Table: band gap, mean nearest-neighbour distance and electron affinity of films with (010) faces

Calculations with PBEsol in GPAW gave the band gap, mean nearest-neighbour distance and electron affinity listed here. The table holds 14 films with (010) faces.

```
crystal          crystal structure                   film  band gap (eV)  mean nearest-neighbour distance (Å)  electron affinity (eV)
InAlN2(010)                 Pna2_1                 10.0 Å           1.28                                1.921                    4.31
ZrHfO4(010)                      –  7 Å, O at the surface           3.49                                2.009                    2.36
Cd2SnO4(010)                  Pbam                 14.9 Å           0.56                                2.106                    5.37
Ag2GeS3(010)                Cmc2_1                  3.5 Å           1.40                                2.247                    3.93
Ga2S3(010)                      Cc                  9.6 Å           1.91                                2.248                    4.31
Zn2SeS(010)                     Cm                  5.8 Å           2.48                                2.307                    3.53
Cu2GeSe3(010)                   Cc                 11.7 Å           0.18                                2.367                    4.74
BaS2(010)                     C2/c                  7.0 Å           1.18                                2.420                    2.22
AlGa3SbAs3(010)                 Cm                 10.2 Å           0.57                                2.473                    4.34
AlIn2Sb2P(010)                  Cm                  8.8 Å           0.96                                2.520                    4.01
Ge2TeS(010)                     Cm                  4.0 Å           0.82                                2.522                    4.01
In3As2P(010)                  Imm2                  6.4 Å           0.45                                2.581                    4.58
PbTe(010)                NiAs type                  7.7 Å           0.50                                3.057                    4.20
Rb2S(010)                     Pnma                  7.6 Å           1.43                                3.111                    1.42
```

Cd2SnO4(010) has the largest electron affinity, at 5.37 eV. Rb2S(010) has the smallest, at 1.42 eV. Compare electron affinity and band gap. In most cases, the crystal with the larger electron affinity has the smaller band gap.

Compare Ga2S3(010) with BaS2(010). Ga2S3(010) has the larger electron affinity: 4.31 eV against 2.22 eV. Its band gap is larger, though: 1.91 eV against 1.18 eV. Compare Ga2S3(010) and AlGa3SbAs3(010). The electron affinity is almost equal (4.31 eV, 4.34 eV). The band gap is not (1.91 eV, 0.57 eV). The mean electron affinity is 3.24 eV for the 6 crystals that contain sulfur, and 4.24 eV for the others.